For 6 crystals of space group Cmme, the formation energy and density of states near the Fermi level were calculated with r2SCAN. The calculations were performed with GPAW, and the results are collected in the table. The mean atomic mass is not a calculated quantity. It follows directly from the chemical formula.

```
crystal  formation energy (eV/atom)  mean atomic mass (u)  DOS within 0.2 eV of the Fermi level (states/eV per atom)
AgMo                           0.27                101.91                                                        0.6
Cd3AsP                         0.03                 88.63                                                        0.1
AlMo                          −0.02                 61.47                                                        0.6
NbAl                          −0.14                 59.94                                                        0.5
Al2CuIr                       −0.72                 77.43                                                        0.1
MgCuO2                        −1.79                 29.96                                                        0.3
```

Where the formation energy is higher, the mean atomic mass is mostly higher too. Counter to this tendency, the mean atomic mass of AlMo (61.47 u) is lower than that of Al2CuIr (77.43 u), even though the formation energy of AlMo is higher (−0.02 eV/atom vs −0.72 eV/atom). The formation energy ranges from −1.79 eV/atom for MgCuO2 to 0.27 eV/atom for AgMo.